Density of states near the Fermi level and elastic constant C12 of crystals with the antifluorite structure

Calculations with LDA in CP2K 2026.2 gave density of states near the Fermi level and elastic constant C12 for 6 crystals with the antifluorite structure, as tabulated below.

| crystal | DOS within 0.2 eV of the Fermi level (states/eV per atom) | C12 (GPa) |
|---|---|---|
| Al2Co | 0.60 | 89 |
| Cd2Ge | 0.24 | 55 |
| Al2Ni | 0.42 | 89 |
| Cu2C | 0.47 | 133 |
| Zn2Ge | 0.20 | 73 |
| Hg2Sn | 0.34 | 50 |

At the top of the elastic constant C12 range is Cu2C with 133 GPa. At the bottom is Hg2Sn with 50 GPa. In most pairs of crystals, the one with the higher density of states near the Fermi level also has the higher elastic constant C12. Compare Hg2Sn and Zn2Ge: Hg2Sn has the higher density of states near the Fermi level (0.34 states/eV per atom, 0.20 states/eV per atom), yet its elastic constant C12 of 50 GPa is lower than that of Zn2Ge, 73 GPa.